**Calculated formation energy, density, volume per atom and minimum direct gap across crystals that contain chlorine**

Calculations with AM05 in SIESTA supply the formation energy, density, volume per atom and minimum direct gap of the 8 crystals that contain chlorine gathered in the following table.

| crystal | structure | formation energy (eV/atom) | density (g/cm³) | volume per atom (Å³) | minimum direct gap (eV) |
|---|---|---|---|---|---|
| CsSe3Cl | R3m | −0.492 | 3.12 | 43.1 | 0.98 |
| Ag2SnBr4Cl2 | I4/mmm | −0.387 | 4.90 | 27.3 | 1.10 |
| Na3In2Cl5 | C2/m | −1.459 | 2.95 | 26.8 | 3.04 |
| KCuCl2 | P4/mmm | −0.918 | 3.06 | 23.5 | 1.15 |
| RbZn2BCl2O3 | R32 | −1.868 | 2.92 | 21.9 | 4.52 |
| Na3Li2Cl5 | C2/m | −1.887 | 2.09 | 20.6 | 5.38 |
| KClO3 | P2_1/m | −0.766 | 2.28 | 17.9 | 5.18 |
| Li2ClF | P4/mmm | −2.286 | 2.15 | 13.2 | 6.59 |

Where the minimum direct gap is larger, the volume per atom is usually smaller. An exception appears with Na3In2Cl5 and KCuCl2. Although Na3In2Cl5 has the larger minimum direct gap (3.04 eV against 1.15 eV), its volume per atom of 26.8 Å³ is larger than the 23.5 Å³ of KCuCl2.